For 9 point defects in crystals that contain bromine, we compute the distance to the site's neighbours, change in volume per atom and gap between filled and empty levels with PBEsol, using VASP, and collect the results in the table below.

```
crystal	crystal structure	defect	mean distance to neighbours (Å)	change in volume (%)	gap between filled and empty levels (eV)
BaSrBrN	R3m	O-doped, cell of 28 atoms	2.7110	-1.412	0.0
Pb2CBr2O3	P4/mbm	Cl-doped, cell of 32 atoms	3.4986	-0.900	2.8
LiCrPBr	P3m1	Se-doped, cell of 36 atoms	2.6225	-0.886	0.0
Mg3Br4F2	I4/mmm	S-doped, cell of 36 atoms	2.5740	-0.867	0.8
Cs2PdBr4	P4/mmm	S-doped, cell of 28 atoms	2.1872	-0.690	0.1
LaBr3	P6_3/m	Se-doped, cell of 24 atoms	3.0430	0.212	0.4
Ca6As2Br3Cl3	P-4m2	I-doped, cell of 28 atoms	3.0472	1.846	1.5
PbBrF	P4/nmm	I-doped, cell of 24 atoms	3.4842	2.345	2.3
Ag2BrCl	R-3m	Pb-doped, cell of 28 atoms	2.9539	3.445	0.0
```

Most crystals follow one pattern here: the larger the gap between filled and empty levels, the larger the distance to the site's neighbours. The trend breaks for S-doped Mg3Br4F2 and Pb-doped Ag2BrCl. Although the gap between filled and empty levels of S-doped Mg3Br4F2 is larger (0.8 eV, compared with 0.0 eV for Pb-doped Ag2BrCl), the distance to the site's neighbours of S-doped Mg3Br4F2 is smaller (2.5740 Å, compared with 2.9539 Å).